Gathered in the table are 8 crystals of space group P4/mmm, together with their densities of states near the Fermi level as calculated with GPAW 26.7.0 using PBEsol. Structural relaxation preceded the calculations and was performed with PBE. The column of mean atomic masses derives from the formulas and not from the calculations.

| crystal | DOS within 0.2 eV of the Fermi level (states/eV per atom) | mean atomic mass (u) |
|---|---|---|
| YGa5Co | 0.29 | 70.92 |
| AlIn3 | 0.48 | 92.86 |
| Ba3CaP2O | 0.21 | 75.72 |
| HfGa5Co | 0.37 | 83.72 |
| CeLuSn6 | 1.05 | 128.42 |
| BaAl2SnO6 | 0.26 | 40.60 |
| NaScNb2O6 | 0.52 | 34.98 |
| SrAl2PbO6 | 0.68 | 44.48 |

Across the table, the mean atomic mass and the density of states near the Fermi level appear largely unrelated. At one end of the range of densities of states near the Fermi level stands CeLuSn6 with 1.05 states/eV per atom, at the other Ba3CaP2O with 0.21 states/eV per atom.